## Band gaps for a set of crystals of space group P-4m2

We calculated the band gaps of 15 crystals of space group P-4m2 with WC, using Elk 10.4.9. The results are collected in the table. We took the crystal structures from an earlier relaxation with PBEsol. The mean atomic mass in the table is not a result of the calculations. It follows directly from the formula. Keep in mind that WC usually gives band gaps smaller than those found in measurements.

```
crystal,band gap (eV),mean atomic mass (u)
Hg2SeS,0.000,128
GaInSb2,0.000,107
In2SbP,0.000,96
Zn2TeSe,0.870,84
Ga2SbAs,0.000,84
GaInAs2,0.000,84
GaAlAs2,0.911,62
GaInP2,0.861,62
Ga2AsP,0.988,61
HfNbO4,0.000,56
ZrHfO4,4.212,56
GaInN2,0.278,53
AlBAs2,0.572,47
Na2MgSe2,2.241,46
GaAlN2,2.774,31
```

Going down a group in the series GaInN2 0.278 eV, GaInP2 0.861 eV, GaInAs2 0.000 eV, GaInSb2 0.000 eV, the band gap does not change in one direction throughout. As a rule, the band gap is smaller where the mean atomic mass is higher, though the rule is not strict. Compare Zn2TeSe with HfNbO4. The mean atomic mass of Zn2TeSe is higher (84 u against 56 u), while its band gap is larger (0.870 eV against 0.000 eV), contrary to the tendency.